Table: volume per atom, formation energy and maximum atomic spin moment of crystals that contain cobalt

This table gives calculated values of the volume per atom, formation energy and maximum atomic spin moment for 8 crystals that contain cobalt. All calculations were carried out with PBE+U in VASP 6.6.1.

```
crystal      structure  volume per atom (Å³)  formation energy (eV/atom)  max. spin moment of an atom (μB)
Tl2Co2O3      P4_32_12                 15.96                       -0.94                              2.62
RbCoAgO2          Cccm                 16.76                       -0.97                              2.59
Cs2Zn4Co2O7   P4_2/mnm                 14.59                       -1.51                              2.64
In2Co2Bi2O9       Pbam                 14.08                       -1.54                              0.00
CdCoAs2O7         C2/c                 15.65                       -1.58                              2.72
Tl2Co2B2O7       P-31c                 13.74                       -1.82                              2.65
VCrCo2O6            C2                 10.24                       -1.89                              2.88
Rb2CoF5           C2/m                 17.32                       -2.70                              3.23
```

At the top of the range for maximum atomic spin moment is Rb2CoF5, with 3.23 μB. At the bottom is In2Co2Bi2O9, with 0.00 μB. If the crystals are compared in pairs, the one with the larger maximum atomic spin moment usually has the lower formation energy. The trend does not hold everywhere. Compare Tl2Co2O3 and In2Co2Bi2O9, with a maximum atomic spin moment of 2.62 μB and 0.00 μB respectively. Although Tl2Co2O3 has the larger maximum atomic spin moment, its formation energy of -0.94 eV/atom is higher than the -1.54 eV/atom found for In2Co2Bi2O9.